This table holds calculated values of bulk modulus and density for 17 crystals that contain phosphorus. The calculations used GFN1-xTB and were run in tblite.

```
crystal     structure  bulk modulus (GPa)  density (g/cm³)
Al4Ga4SbP7         Pm                  68            3.342
In5AsP3N           P1                  63            5.105
Al5GaP5N           Cm                  71            2.578
Al4AsP3          Pmm2                  70            2.671
In4As3P           R3m                  56            5.362
AlInP2          P-4m2                  70            3.562
Al2Ga5As6P        R3m                  54            4.524
GaAlP2          P-4m2                  69            3.004
AlGa4As4P         R3m                  59            4.556
In4AsP3         I-42m                  64            4.837
Ga2InAsP2          Cc                  68            4.579
AlIn2P3         I-4m2                  70            3.939
Al5As2P3          R3m                  69            2.918
In4As3P          Cmm2                  56            5.364
Al4As2PN          R3m                  72            3.260
Ga2InAsP2        Imm2                  68            4.560
AlGa2As2P          Cm                  60            4.231
```

The table shows a tendency for the density to drop as the bulk modulus rises. Compare In5AsP3N and Al2Ga5As6P: the bulk modulus is 63 GPa for In5AsP3N and 54 GPa for Al2Ga5As6P, while the density is 5.105 g/cm³ and 4.524 g/cm³. Against the tendency, the density of In5AsP3N is higher. Likewise, Ga2InAsP2 (Cc) has a higher bulk modulus than AlGa2As2P (68 GPa against 60 GPa), and still its density is higher: 4.579 g/cm³ for Ga2InAsP2 (Cc), 4.231 g/cm³ for AlGa2As2P. The bulk modulus spans from 54 GPa for Al2Ga5As6P to 72 GPa for Al4As2PN. Crystals that contain arsenic (12 in the table) reach a mean bulk modulus of 63 GPa, compared with 70 GPa for the rest.